The table below lists the volume per atom and density of 9 crystals of space group P-1, calculated with PET-OMAD-S in UPET. The mean atomic mass is derived from the formula alone and does not come from the calculations.

<table>
<tr><th>crystal</th><th>volume per atom (Å³)</th><th>density (g/cm³)</th><th>mean atomic mass (u)</th></tr>
<tr><td>V2GaInO8</td><td>10.42</td><td>5.50</td><td>34.53</td></tr>
<tr><td>V2GaBiO8</td><td>11.40</td><td>6.17</td><td>42.38</td></tr>
<tr><td>Cd2B2O5</td><td>11.70</td><td>5.15</td><td>36.27</td></tr>
<tr><td>Ba3Ge2B6O16</td><td>11.80</td><td>4.58</td><td>32.52</td></tr>
<tr><td>Li9Al4</td><td>16.30</td><td>1.34</td><td>13.11</td></tr>
<tr><td>TaVSe5</td><td>20.80</td><td>7.15</td><td>89.54</td></tr>
<tr><td>Rh2SbSe8</td><td>21.02</td><td>6.89</td><td>87.21</td></tr>
<tr><td>Si4GeSn</td><td>22.46</td><td>3.74</td><td>50.61</td></tr>
<tr><td>La3CI5</td><td>36.21</td><td>5.42</td><td>118.14</td></tr>
</table>

The largest volume per atom in the table belongs to La3CI5, at 36.21 Å³. The smallest belongs to V2GaInO8, at 10.42 Å³. On the whole, the mean atomic mass is higher where the volume per atom is larger, though the tendency is not strict.

Li9Al4 and V2GaBiO8 run against this tendency. Li9Al4 has the larger volume per atom of the two (16.30 Å³ against 11.40 Å³), yet its mean atomic mass is lower (13.11 u against 42.38 u). Of the crystals in the table, 4 contain oxygen. Their mean volume per atom is 11.33 Å³, while that of the other crystals is 23.36 Å³.